## Computed shear modulus and formation energy in crystals of two elements

Using UPET with PET-MAD-S 1.6, I calculated the shear modulus and formation energy of 15 crystals of two elements, as listed below.

| crystal | structure | shear modulus (GPa) | formation energy (eV/atom) |
|---|---|---|---|
| LuS | NiAs type | 59.7 | -2.0131 |
| TiSi | Cmmm | 56.9 | -0.5402 |
| Si3Sn | Fmm2 | 33.1 | 0.2203 |
| SrSi2 | Pnma | 23.8 | -0.3930 |
| WMo7 | P2/m | 102.3 | 0.0007 |
| YSn3 | Cu3Au type | 9.9 | -0.4031 |
| NbGe2 | P6_222 | 115.7 | -0.3305 |
| CdSe | zinc blende | 15.2 | -0.7641 |
| Ta2S5 | Pbam | 13.2 | -0.8199 |
| SnSb7 | R-3 | 19.9 | 0.1419 |
| V2H | C222 | 31.3 | -0.1757 |
| Sn5C3 | Pmm2 | 45.7 | 0.7887 |
| Mg2Pb | CdI2 type | 15.4 | -0.0230 |
| RuSb2 | Pnnm | 83.5 | -0.2782 |
| Al3Cd | P-6m2 | 20.6 | 0.0989 |

Across these crystals, knowing the shear modulus told little about the formation energy.